Listed here are 13 films that contain oxygen together with their band gap and electron affinity, which were computed with HSE06@PBE using GPAW. The crystal structures used here had been relaxed beforehand with r2SCAN.

| crystal | crystal structure | film | band gap (eV) | electron affinity (eV) |
|---|---|---|---|---|
| HfO2(001) | P2_1/c | 5.2 Å | 6.10 | 2.246 |
| ZrHfO4(001) | P-42_1m | 12.9 Å | 5.52 | 1.406 |
| YAsO4(110) | I4_1/amd | 7.5 Å | 5.49 | 3.375 |
| YNbO4(010) | Imm2 | 9.9 Å | 5.20 | 2.710 |
| CdHClO(11-20) | P6_3mc | 9.1 Å | 4.40 | 3.748 |
| GeO2(100) | rutile | 6.6 Å | 4.15 | 5.671 |
| Ga2O3(0001) | R-3c | 4.5 Å | 4.01 | 3.322 |
| MgZnO2(11-20) | P3m1 | 4.9 Å | 3.94 | 3.136 |
| ZnO(100) | P4_2/mnm | 5.5 Å | 3.27 | 3.594 |
| Ag2SO4(010) | Fddd | 11.3 Å | 3.02 | 4.532 |
| Ta2O5(010) | Pmmn | 19.5 Å | 2.91 | 3.902 |
| CsRbO2(100) | Imm2 | 8.4 Å | 2.35 | 0.820 |
| RbO(100) | Immm | 6.2 Å | 2.26 | 1.104 |

The band gap is largest for HfO2(001), at 6.10 eV, and smallest for RbO(100), at 2.26 eV. Across these entries, the electron affinity does not follow the band gap in any recognizable way. ZrHfO4(001) and YAsO4(110) have nearly the same band gap, 5.52 eV and 5.49 eV, but clearly different values of the electron affinity, 1.406 eV and 3.375 eV.